# Data for crystals of space group I4/mmm: mean nearest-neighbour distance and density

This table holds calculated mean nearest-neighbour distance and density for 16 crystals of space group I4/mmm. I ran the calculations in SevenNet at the SevenNet-0 level. Unlike the other columns, the mean atomic mass comes from the formula, not from the calculations.

```
crystal   mean atomic mass (u)  mean nearest-neighbour distance (Å)  density (g/cm³)
Na2PtH4                   35.0                               1.9091              4.4
Ba8P4H2O                  82.7                               2.8030              4.5
Mg5Zn2O7                  26.0                               2.1256              4.4
Nd2CoO4                   58.8                               2.1282              7.3
W2Mo3                    131.1                               2.7529             13.5
Sr2SiO4                   38.2                               2.0440              5.2
GdC2                      60.4                               1.6974              6.9
YCo2Ge2                   70.4                               2.4851              7.3
BaCo2Ge2                  80.1                               2.5447              6.8
Pd8Mo                    105.3                               2.7335             11.3
Zr3Hf2N5                  70.1                               2.2629              9.7
HfNb2N3                   67.7                               2.1786              9.8
CdPb2F6                   71.2                               2.3244              7.3
Sr2SnO4                   51.1                               2.1683              5.5
InAg3                    109.6                               2.9952              9.6
SrAg2Si2                  71.9                               2.6659              5.8
```

The mean nearest-neighbour distance of InAg3, 2.9952 Å, is the largest in the table, and that of GdC2, 1.6974 Å, is the smallest. As a rule, the mean atomic mass and the mean nearest-neighbour distance rise together in this table, though not in every case. The tendency does not hold for GdC2 and Mg5Zn2O7. The mean atomic mass of GdC2 is higher (60.4 u against 26.0 u), but its mean nearest-neighbour distance (1.6974 Å) is smaller than that of Mg5Zn2O7 (2.1256 Å).